### Results for crystals that contain gallium: band gaps

Entries: 8 crystals that contain gallium. Columns: band gaps, as calculated with LAK in VASP. Before these runs, all structures were relaxed using PBE. The mean atomic mass is not a calculated result. It follows from the formula.

| crystal | structure | mean atomic mass (u) | band gap (eV) |
|---|---|---|---|
| ScGaN2 | P4/mmm | 36 | 0.1 |
| Ta2Ga | P6_3/mmc | 144 | 0.0 |
| GaIn4As3P2 | R3m | 82 | 0.6 |
| Sc2GaInN4 | R3m | 41 | 1.9 |
| Al2Ga3N5 | I-4m2 | 33 | 3.2 |
| GaMo3 | Pm-3n | 89 | 0.0 |
| Ga2SbAs | R3m | 84 | 0.0 |
| KGaBr3 | R3c | 70 | 0.0 |

Crystals that contain nitrogen, 3 in all, show a mean band gap of 1.7 eV. For the others the mean is 0.1 eV. Where the mean atomic mass is higher, the band gap is smaller in most cases. Not every pair follows this. For GaIn4As3P2 the mean atomic mass is 82 u, for ScGaN2 it is 36 u, yet the band gap of GaIn4As3P2, at 0.6 eV, is larger than the 0.1 eV of ScGaN2.